**Calculated surface energy and work function of films that contain aluminium**

For 9 films that contain aluminium I computed surface energy and work function at the PBE level in VASP 6.6.1. The table gives the values.

```
crystal,crystal structure,film,surface energy (J/m²),work function (eV)
Al2InN3(10-10),P-3m1,7.9 Å,2.695,4.59
Zn2AlNi3(101),P4/mmm,5.3 Å,1.769,4.25
Al9Ir2(001),P2_1/c,13.1 Å,1.644,4.37
TiTaAl8(110),P2/m,5.1 Å,1.202,4.27
AlAg(001),I4_1/amd,10.5 Å,0.932,4.49
Al7Cu(010),Cmmm,5.8 Å,0.931,4.01
Ca3Al2GaSb(100),Imm2,8.6 Å,0.706,3.54
Al2Ga(001),C2/m,18.8 Å,0.676,4.08
AlGa(10-10),R-3m,10.1 Å,0.559,4.07
```

The work function and the surface energy tend to rise together: a larger work function usually comes with a higher surface energy. An exception is AlAg(001): its work function (4.49 eV) is larger than that of Zn2AlNi3(101) (4.25 eV), yet its surface energy (0.932 J/m²) is lower than that of Zn2AlNi3(101) (1.769 J/m²).